### Crystals that contain magnesium, with calculated density of states near the Fermi level, volume per atom and density

The following 7 crystals that contain magnesium were calculated with TM in VASP, and the table reports their density of states near the Fermi level, volume per atom and density. The mean atomic mass requires no calculation beyond the chemical formula of each crystal.

```json
[
  {"crystal": "MgAuSb", "structure": "half-Heusler", "DOS within 0.2 eV of the Fermi level (states/eV per atom)": 0.17, "mean atomic mass (u)": 114.3, "volume per atom (Å³)": 22.2, "density (g/cm³)": 8.6},
  {"crystal": "MgInSb", "structure": "half-Heusler", "DOS within 0.2 eV of the Fermi level (states/eV per atom)": 0.36, "mean atomic mass (u)": 87.0, "volume per atom (Å³)": 28.3, "density (g/cm³)": 5.1},
  {"crystal": "MgAgSb", "structure": "half-Heusler", "DOS within 0.2 eV of the Fermi level (states/eV per atom)": 0.16, "mean atomic mass (u)": 84.6, "volume per atom (Å³)": 22.5, "density (g/cm³)": 6.3},
  {"crystal": "MgAuP", "structure": "P4/nmm", "DOS within 0.2 eV of the Fermi level (states/eV per atom)": 0.09, "mean atomic mass (u)": 84.1, "volume per atom (Å³)": 17.4, "density (g/cm³)": 8.0},
  {"crystal": "MgCuSb", "structure": "half-Heusler", "DOS within 0.2 eV of the Fermi level (states/eV per atom)": 0.14, "mean atomic mass (u)": 69.9, "volume per atom (Å³)": 19.2, "density (g/cm³)": 6.0},
  {"crystal": "Y3MgN", "structure": "Pm-3m", "DOS within 0.2 eV of the Fermi level (states/eV per atom)": 1.14, "mean atomic mass (u)": 61.0, "volume per atom (Å³)": 22.9, "density (g/cm³)": 4.4},
  {"crystal": "LiMgSb", "structure": "half-Heusler", "DOS within 0.2 eV of the Fermi level (states/eV per atom)": 0.19, "mean atomic mass (u)": 51.0, "volume per atom (Å³)": 20.5, "density (g/cm³)": 4.1}
]
```

Taken as a whole, the entries with a larger volume per atom also show a higher density of states near the Fermi level in most cases. A case that does not fit is the comparison of MgAgSb (volume per atom 22.5 Å³, density of states near the Fermi level 0.16 states/eV per atom) with LiMgSb (volume per atom 20.5 Å³, density of states near the Fermi level 0.19 states/eV per atom), where the larger volume per atom is accompanied by a lower density of states near the Fermi level. Although their volumes per atom are almost equal, at 22.5 Å³ and 22.9 Å³, MgAgSb and Y3MgN differ markedly in density of states near the Fermi level: 0.16 states/eV per atom against 1.14 states/eV per atom. A consistent increase of the density of states near the Fermi level is seen down the group: MgCuSb 0.14 states/eV per atom, MgAgSb 0.16 states/eV per atom, MgAuSb 0.17 states/eV per atom. The density of states near the Fermi level is highest for Y3MgN and lowest for MgAuP, with values of 1.14 states/eV per atom and 0.09 states/eV per atom respectively.